For 14 films with (11-20) faces, the minimum direct gap and ionisation energy given here were obtained from calculations with PBE, performed in SIESTA 5.4.2. The atomic positions and cell shapes were taken from earlier relaxations carried out with LDA.

```
crystal            crystal structure             film  minimum direct gap (eV)  ionisation energy (eV)
BaCuP(11-20)                P6_3/mmc            8.2 Å                    0.316                    2.44
MgSnN2(11-20)                    R3m            6.7 Å                    0.458                    4.77
Si3Ge(11-20)                    P3m1  7.7 Å, H-capped                    2.119                    4.81
Ga2AsP(11-20)                    R3m            3.9 Å                    2.047                    5.22
Si2Ge5C(11-20)                  P3m1            7.5 Å                    0.309                    4.46
ScInCdO4(11-20)                  R3m            3.4 Å                    2.138                    5.70
AlGa4As3P2(11-20)                R3m            7.8 Å                    1.576                    5.08
ScAlN2(11-20)                  P-6m2            3.5 Å                    1.396                    3.46
ScAlO3(11-20)                    R3c            5.0 Å                    4.062                    6.40
Al3BAs4(11-20)                   R3m            7.7 Å                    1.050                    5.02
Y3C2Br(11-20)                  P-3m1            7.2 Å                    0.663                    2.02
MgCdTe2(11-20)                  P3m1            4.5 Å                    2.993                    5.75
ZnHgTeSe(11-20)                  R3m            4.2 Å                    2.279                    5.30
InGaZnO4(11-20)                  R3m            8.2 Å                    1.755                    5.95
```

Crystals with a higher ionisation energy generally have a larger minimum direct gap as well, although the relation is not strict. One deviation concerns Si2Ge5C(11-20) and Y3C2Br(11-20). The ionisation energy is higher for Si2Ge5C(11-20), at 4.46 eV against 2.02 eV, but the minimum direct gap of Si2Ge5C(11-20), 0.309 eV, is smaller than that of Y3C2Br(11-20), 0.663 eV. Taken as a group, the 3 crystals that contain oxygen reach a mean ionisation energy of 6.02 eV. The mean for the rest of the table is 4.39 eV.